SIESTA was used with revPBE to calculate the longitudinal speed of sound, mean nearest-neighbour distance and minimum optical phonon frequency of 8 crystals of three elements. The table gives the results.

```
crystal,structure,longitudinal speed of sound (km/s),mean nearest-neighbour distance (Å),min. optical phonon at Γ (cm⁻¹)
ZrHfN2,P4/mmm,6.53,2.30,170.82
YAlN2,P3m1,6.77,2.00,170.05
CaPbO2,Pmma,3.99,2.43,73.30
Al3Sb2As,Imm2,4.97,2.58,67.90
CdPbSe2,R-3m,3.29,2.98,47.37
ZnSiN2,P3m1,7.63,1.80,157.79
Al3SbAs2,Imm2,5.34,2.54,78.41
Al3P2N,P3m1,7.97,2.16,94.94
```

Crystals with a higher longitudinal speed of sound mostly have a smaller mean nearest-neighbour distance. Al3Sb2As and CaPbO2 break the tendency. With 4.97 km/s, the longitudinal speed of sound of Al3Sb2As is higher than the 3.99 km/s of CaPbO2. Its mean nearest-neighbour distance, 2.58 Å, is larger than the 2.43 Å of CaPbO2. Al3P2N has the highest longitudinal speed of sound in the table, at 7.97 km/s. CdPbSe2 has the lowest, at 3.29 km/s.